### Volume per atom and Young's modulus of crystals that contain tin

This table holds 10 crystals that contain tin. The volume per atom and Young's modulus shown for each were calculated with r2SCAN in the unnamed plane-wave code.

| crystal | structure | volume per atom (Å³) | Young's modulus (GPa) |
|---|---|---|---|
| SnO2 | I-42d | 22.36 | 15.3 |
| SiSn7 | P3m1 | 33.24 | 67.9 |
| MgSn2P2 | R-3m | 22.35 | 80.5 |
| Si3Sn5 | P-43m | 29.11 | 89.6 |
| Ge7Sn | P-43m | 24.32 | 115.2 |
| Sc4Au4Ge3Sn | P-43m | 20.79 | 123.4 |
| Si3Ge4Sn | P-43m | 22.99 | 131.2 |
| TiCo2Sn | Heusler | 13.89 | 233.5 |
| GeSn3O8 | C2/m | 11.35 | 275.5 |
| SiGeSn2O8 | Immm | 10.25 | 323.9 |

As a rule, where the Young's modulus is higher, the volume per atom is smaller. Among the exceptions I count Si3Sn5 and SnO2. Here the crystal with the higher Young's modulus, Si3Sn5 (89.6 GPa against 15.3 GPa), has the larger volume per atom (29.11 Å³ against 22.36 Å³). Of all entries, SiSn7 has the largest volume per atom, at 33.24 Å³, and SiGeSn2O8 the smallest, at 10.25 Å³. The 3 crystals that contain oxygen have a mean volume per atom of 14.65 Å³. For the others the mean is 23.81 Å³.